Calculated band gaps for crystals of space group Pm

Below are the calculated band gaps of 7 crystals of space group Pm. The calculations used rSCAN as implemented in GPAW. Before these calculations, all structures were relaxed with rev-vdW-DF2. The mean atomic mass in the table comes from the formula of each crystal rather than from the calculations.

| crystal | band gap (eV) | mean atomic mass (u) |
|---|---|---|
| TaMoO4 | 0.000 | 56.82 |
| Ge7SnSe5S3 | 0.943 | 69.88 |
| Ge4Te2SeS | 0.408 | 82.09 |
| Ge2Sn2Te2SeS | 0.409 | 93.61 |
| Sn4Te2SeS | 0.466 | 105.13 |
| W2Mo2Te7Se | 0.000 | 127.65 |
| Pb4Te2SeS | 0.604 | 149.38 |

The series Ge4Te2SeS 0.408 eV, Sn4Te2SeS 0.466 eV, Pb4Te2SeS 0.604 eV differs in a single element, taken from successive rows of one group, and its band gap grows with every step. No clear connection between band gap and mean atomic mass can be seen among these crystals. The 3 crystals that contain tin have a mean band gap of 0.606 eV, compared with 0.253 eV for the others.